**Calculated density and volume per atom: crystals with the wurtzite structure**

The table below lists the density and volume per atom of 6 crystals with the wurtzite structure, calculated with RPBE+D3 in GPAW 26.7.0. The mean atomic mass follows from the formula of each crystal, so it is not a calculated result.

```json
[
  {"crystal": "SiC", "density (g/cm³)": 3.2, "volume per atom (Å³)": 10.52, "mean atomic mass (u)": 20},
  {"crystal": "GaN", "density (g/cm³)": 5.8, "volume per atom (Å³)": 12.09, "mean atomic mass (u)": 42},
  {"crystal": "ZnO", "density (g/cm³)": 5.4, "volume per atom (Å³)": 12.53, "mean atomic mass (u)": 41},
  {"crystal": "GaP", "density (g/cm³)": 4.0, "volume per atom (Å³)": 21.11, "mean atomic mass (u)": 50},
  {"crystal": "GaAs", "density (g/cm³)": 5.1, "volume per atom (Å³)": 23.69, "mean atomic mass (u)": 72},
  {"crystal": "CdSe", "density (g/cm³)": 5.5, "volume per atom (Å³)": 29.05, "mean atomic mass (u)": 96}
]
```

If you compare the volume per atom and the mean atomic mass column, you will see that a larger volume per atom mostly goes with a higher mean atomic mass. One exception is ZnO, whose volume per atom of 12.53 Å³ is larger than the 12.09 Å³ of GaN, whilst its mean atomic mass, 41 u, is lower than 42 u. With 29.05 Å³, the volume per atom of CdSe is the largest in this table. The volume per atom of SiC, 10.52 Å³, is the smallest.